The following values are calculated, not measured: maximum atomic spin moment and defect formation energy for 6 point defects in crystals that contain tin, obtained with PBEsol in ABINIT.

| crystal | crystal structure | defect | max. spin moment of an atom (μB) | defect formation energy (eV) |
|---|---|---|---|---|
| Si4SnC5 | I-4 | Si vacancy, cell of 29 atoms | 0.46 | 8.1 |
| Rb2SnCl6 | Fm-3m | Cl-on-Sn antisite, cell of 36 atoms | 0.25 | 7.2 |
| SiGe2SnO8 | Immm | Ge vacancy, cell of 35 atoms | 0.55 | 11.3 |
| SiGe3Sn2N8 | C2/m | Ge vacancy (6-fold site), cell of 27 atoms | 0.49 | 6.8 |
| Si3Sn3N8 | C2 | N vacancy (site 3 of 4), cell of 27 atoms | 0.15 | 3.0 |
| Si4GeSnN8 | Pm | N vacancy (site 1 of 8), cell of 27 atoms | 0.13 | 2.4 |

The defect formation energy ranges from 2.4 eV for the N vacancy in Si4GeSnN8 to 11.3 eV for the Ge vacancy in SiGe2SnO8. The maximum atomic spin moment and the defect formation energy broadly rise together. Crystals with a larger maximum atomic spin moment mostly also have a higher defect formation energy. Compare the Ge vacancy in SiGe3Sn2N8 with the Si vacancy in Si4SnC5. The maximum atomic spin moment is 0.49 μB for the Ge vacancy in SiGe3Sn2N8 and 0.46 μB for the Si vacancy in Si4SnC5, so it is larger for the Ge vacancy in SiGe3Sn2N8, yet the defect formation energy of the Ge vacancy in SiGe3Sn2N8, 6.8 eV, is lower than the 8.1 eV of the Si vacancy in Si4SnC5. For the 3 crystals that contain nitrogen, the defect formation energy averages 4.1 eV. The remaining crystals average 8.9 eV. These are neutral defects. Their energies correspond to atoms being exchanged with the pure elements.